Calculated estimated Vickers hardness and longitudinal speed of sound of crystals that contain gallium

This table gives the estimated Vickers hardness and longitudinal speed of sound of 19 crystals that contain gallium. The values come from PBE calculations run in VASP.

| crystal | estimated Vickers hardness (GPa) | longitudinal speed of sound (km/s) |
|---|---|---|
| GaIn2Sb2As (P3m1) | 3.5 | 3.71 |
| Al2GaInSb4 (Cm) | 3.9 | 4.09 |
| Al3GaIn2As6 (P3m1) | 5.0 | 4.77 |
| Ga3SbAs2 (I-4m2) | 5.3 | 4.42 |
| Ga2In3P5 (I-4m2) | 5.6 | 5.11 |
| AlGaIn2P4 (Pmm2) | 5.8 | 5.50 |
| GaInAsN (I2_12_12_1) | 5.9 | 4.79 |
| AlGa2As3 (P3m1) | 6.1 | 5.06 |
| GaAs (zinc blende) | 6.1 | 4.76 |
| Ga3AlAs4 (P-43m) | 6.1 | 5.00 |
| Ga4SbP3 (Amm2) | 6.3 | 5.19 |
| AlGa2As2P (I-4m2) | 6.5 | 5.45 |
| Al2Ga3InP6 (Pm) | 6.9 | 6.16 |
| Al5GaAsP5 (Pmm2) | 7.0 | 7.07 |
| Ga7As2P5 (R3m) | 7.3 | 5.59 |
| Ga3BAs4 (P-43m) | 7.5 | 5.19 |
| Ga2In2AsN3 (Pm) | 7.5 | 5.29 |
| Ga2PN (Pmc2_1) | 10.0 | 6.38 |
| Al2GaB2N5 (R3m) | 15.5 | 9.54 |

Al2GaB2N5 has the highest estimated Vickers hardness, with 15.5 GPa. GaIn2Sb2As has the lowest, with 3.5 GPa. Crystals with a higher estimated Vickers hardness mostly have a higher longitudinal speed of sound as well. This is a tendency, and exceptions occur.

GaAs and Ga2In3P5 form an exception. The estimated Vickers hardness of GaAs is 6.1 GPa, against 5.6 GPa for Ga2In3P5. The longitudinal speed of sound of GaAs is 4.76 km/s, which is lower than the 5.11 km/s of Ga2In3P5. A mean estimated Vickers hardness of 9.7 GPa holds for the 4 crystals that contain nitrogen. The remaining crystals give a mean of 5.9 GPa.